Calculated band gap and ionisation energy for films with (110) faces

Below are the band gap and ionisation energy of 12 films with (110) faces. They were calculated with GPAW, using PBE0@PBE. These calculations started from structures that had already been relaxed with LDA.

```
crystal	crystal structure	film	band gap (eV)	ionisation energy (eV)
CaF2(110)	fluorite	15.1 Å	8.385	8.87
Ta2O5(110)	Cmmm	11.0 Å	4.980	8.08
SiS2(110)	I-42d	5.7 Å	3.928	7.76
GaN(110)	zinc blende	11.0 Å	3.606	6.95
CsCl(110)	–	8 Å, Cs at the surface	6.320	6.81
SiC(110)	zinc blende	6.1 Å, H-capped	4.106	6.17
InP(110)	zinc blende	12.4 Å	2.454	5.91
GaSb(110)	zinc blende	4.3 Å	2.191	5.46
In5Sb3P2(110)	–	11 Å, P at the surface	1.444	5.38
InSb(110)	–	11 Å, Sb at the surface	1.741	5.13
BaS(110)	rock salt	17.8 Å	3.374	4.87
In5Bi2Sb3(110)	–	11 Å, Bi at the surface	1.657	4.76
```

The calculated band gap was largest for CaF2(110) (8.385 eV) and smallest for In5Sb3P2(110) (1.444 eV). A higher ionisation energy generally went together with a larger band gap. One exception was SiS2(110): its ionisation energy was higher than that of CsCl(110) (7.76 eV against 6.81 eV), yet its band gap was smaller (3.928 eV against 6.320 eV). GaN(110) also departed from the tendency when compared with SiC(110). Its ionisation energy was higher (6.95 eV against 6.17 eV), but its band gap was smaller (3.606 eV against 4.106 eV). Averaged over the 4 crystals that contain antimony, the band gap was 1.758 eV. For the remaining crystals the mean was 4.644 eV.